We report the transverse speed of sound, density and elastic constant C11 of 9 crystals with the cubic perovskite structure. Every value results from a calculation with PET-MAD-S 1.6 in UPET.

<table>
<tr><th>crystal</th><th>transverse speed of sound (km/s)</th><th>density (g/cm³)</th><th>C11 (GPa)</th></tr>
<tr><td>CsCdF3</td><td>2.183</td><td>5.611</td><td>106.6</td></tr>
<tr><td>CaTiO3</td><td>5.357</td><td>3.954</td><td>361.6</td></tr>
<tr><td>SrTiO3</td><td>4.738</td><td>5.114</td><td>330.9</td></tr>
<tr><td>BaTiO3</td><td>4.339</td><td>6.079</td><td>302.1</td></tr>
<tr><td>NaMoSe3</td><td>0.999</td><td>4.763</td><td>69.3</td></tr>
<tr><td>CsMgF3</td><td>2.977</td><td>4.830</td><td>113.9</td></tr>
<tr><td>SrGeO3</td><td>4.708</td><td>6.270</td><td>332.6</td></tr>
<tr><td>ZnTlF3</td><td>2.033</td><td>7.776</td><td>122.3</td></tr>
<tr><td>CaMoO3</td><td>3.447</td><td>5.045</td><td>344.7</td></tr>
</table>

We find no clear trend linking the density to the transverse speed of sound across these crystals. In the series CaTiO3 3.954 g/cm³, SrTiO3 5.114 g/cm³, BaTiO3 6.079 g/cm³, one element moves down its group of the periodic table, and the density increases with every step.